We take 6 crystals that contain aluminium and compare their volume per atom and band gap, calculated with PBEsol using GPAW 26.7.0. The mean atomic mass is not a calculated result. It follows directly from the formula.

| crystal | structure | mean atomic mass (u) | volume per atom (Å³) | band gap (eV) |
|---|---|---|---|---|
| Al3GaF12 | Im-3m | 23.67 | 12.4 | 6.1 |
| Sc2AlInN4 | Pmm2 | 35.97 | 10.9 | 1.2 |
| TaAlO4 | I-4m2 | 45.32 | 11.5 | 2.3 |
| Al5RuW2 | P4/mmm | 75.46 | 14.7 | 0.0 |
| Ba3Al2Sn2 | Immm | 100.48 | 34.6 | 0.0 |
| Al2W4CN | P-3m1 | 101.92 | 12.8 | 0.0 |

On the whole, the crystals with a larger band gap are the ones with a lower mean atomic mass. The trend fails for TaAlO4 and Sc2AlInN4. TaAlO4 leads in band gap, 2.3 eV to 1.2 eV, and yet its mean atomic mass of 45.32 u is higher than the 35.97 u of Sc2AlInN4.